The table below lists the mean nearest-neighbour distance and density of 11 crystals of space group P4/mmm, calculated with PBE in GPAW. The column for the mean atomic mass is derived from the formula of each crystal rather than from the calculations.

```
crystal,mean nearest-neighbour distance (Å),mean atomic mass (u),density (g/cm³)
Al6Co2Pt,2.482,52.8,5.5
CaRuSeO2,2.257,50.4,5.2
Mg2ZnPd,2.781,55.1,5.4
SrCaF4,2.440,33.9,3.7
Ba3CdP2O,2.587,86.0,4.3
Li3TlTe2Se,2.882,79.9,4.6
Ga6AgPd,2.630,79.1,6.9
InSn,3.299,116.8,7.1
Y2In8Co,3.006,105.0,7.4
NbSnPb2O6,2.202,72.2,8.6
Sn2TeSe,3.112,111.0,6.1
```

Among these crystals, the mean nearest-neighbour distance is largest for InSn (3.299 Å) and smallest for NbSnPb2O6 (2.202 Å). As a general tendency, rather than a rule, the crystals with a higher mean atomic mass are also those with a larger mean nearest-neighbour distance. Compared with Mg2ZnPd, Ba3CdP2O has the higher mean atomic mass (86.0 u against 55.1 u) and nevertheless the smaller mean nearest-neighbour distance (2.587 Å against 2.781 Å), contrary to the tendency.